For 9 crystals that contain boron, the minimum optical phonon frequency and mean nearest-neighbour distance were calculated in the unnamed plane-wave code with r2SCAN, and the table collects the results.

```
crystal    structure  min. optical phonon at Γ (cm⁻¹)  mean nearest-neighbour distance (Å)
LiAgB2Te4        I-4                             46.3                                2.413
AlGaBAs3        P3m1                             65.0                                2.268
Ta2B       CdI2 type                            122.9                                2.247
AlCu2BS4         I-4                             90.9                                2.073
In3BN4          P3m1                           -317.0                                1.933
Sc3BN4        Cmc2_1                           -377.0                                1.863
In3BN4         P-43m                            124.3                                1.836
B2AsN          P-4m2                            326.3                                1.782
NaBF4           Cmcm                             40.5                                1.548
```

At the top of the range in minimum optical phonon frequency stood B2AsN with 326.3 cm⁻¹, and at the bottom Sc3BN4 with -377.0 cm⁻¹. The mean nearest-neighbour distance and the minimum optical phonon frequency did not appear to be related in any clear way here.

The phonon frequencies were tabulated with imaginary values given as negative numbers, so a negative entry marked the structure as not stable in this form. These results did not establish that all the crystals can be made, and some of them exist only on paper.